## Crystals that contain silicon: calculated effective electron mass, density and volume per atom

Listed are 15 crystals that contain silicon with their effective electron mass, density and volume per atom, as calculated by PBE in SIESTA.

\begin{tabular}{lrrrr}
\hline
crystal & structure & electron mass (mₑ) & density (g/cm³) & volume per atom (Å³) \\
\hline
SiSn & R3m & 0.02 & 4.299 & 28.3 \\
SnSiO4 & F-43m & 0.46 & 2.499 & 23.3 \\
Si3SnO8 & Fmm2 & 1.60 & 2.216 & 20.7 \\
SiO2 & Fd-3m & 1.70 & 1.876 & 17.7 \\
SiO2 & P6\_3/mmc & 1.09 & 1.882 & 17.7 \\
Si3SnO8 & C2 & 0.71 & 3.129 & 14.6 \\
Hf3Si2GeN8 & Pm & 0.43 & 6.499 & 14.2 \\
HfSiC2 & P3m1 & 0.60 & 7.155 & 13.4 \\
In2SiGeO7 & Cm & 0.27 & 5.137 & 13.0 \\
In2Si2O7 & C2/m & 0.34 & 4.803 & 12.5 \\
Mg3Si2Ge2SnN8 & P1 & 1.00 & 4.228 & 12.4 \\
ScInSi2O7 & C2/m & 0.49 & 4.077 & 12.1 \\
Si2N2O & Cmc2\_1 & 0.76 & 2.751 & 12.1 \\
ZrSi2GeO8 & I-4m2 & 0.35 & 4.534 & 10.6 \\
Si2SnCO8 & Cmmm & 0.29 & 4.642 & 9.4 \\
\hline
\end{tabular}

On the whole, the density is lower where the effective electron mass is larger, although the tendency is not strict. One departure from this is found for HfSiC2 compared with SiSn. The effective electron mass is larger for HfSiC2 (0.60 mₑ against 0.02 mₑ), but the density is higher (7.155 g/cm³ against 4.299 g/cm³). The tendency is also broken by Mg3Si2Ge2SnN8 and SnSiO4: the effective electron mass is larger for Mg3Si2Ge2SnN8 (1.00 mₑ) than for SnSiO4 (0.46 mₑ), yet the density of Mg3Si2Ge2SnN8, 4.228 g/cm³, is higher than the 2.499 g/cm³ found for SnSiO4. At the ends of the range of the effective electron mass stand SiO2 (Fd-3m) (1.70 mₑ) and SiSn (0.02 mₑ).